The following 6 crystals of space group P-62m that contain nitrogen were calculated with PBEsol, using the unnamed code. For each crystal the table shows the elastic constant C33, c-axis Drude plasma energy, lattice parameter c and basal-plane product of resistivity and mean free path.

```
crystal  C33 (GPa)  c-axis Drude plasma energy (eV)   c (Å)  basal-plane product of resistivity and mean free path (×10⁻¹⁶ Ω m²)
TaMo2N3        798                            5.676  2.8340                                                                8.514
Ta2VN3         696                            2.981  2.8611                                                               25.701
Ta2RuN3        755                            5.148  2.8745                                                               19.501
TaW2N3         794                            6.536  2.8628                                                                7.770
Ta2MoN3        650                            5.548  2.8826                                                               13.517
Ta2WN3         646                            5.408  2.8857                                                               14.899
```

The lattice parameter c and the elastic constant C33 tend to move in opposite directions here: a larger lattice parameter c usually comes with a lower elastic constant C33. Ta2RuN3 and Ta2VN3 go against this trend. Ta2RuN3 has the larger lattice parameter c of the two (2.8745 Å against 2.8611 Å), yet its elastic constant C33 (755 GPa) is higher than that of Ta2VN3 (696 GPa). Of all the crystals listed, TaMo2N3 has the highest elastic constant C33, at 798 GPa. The lowest value belongs to Ta2WN3, at 646 GPa.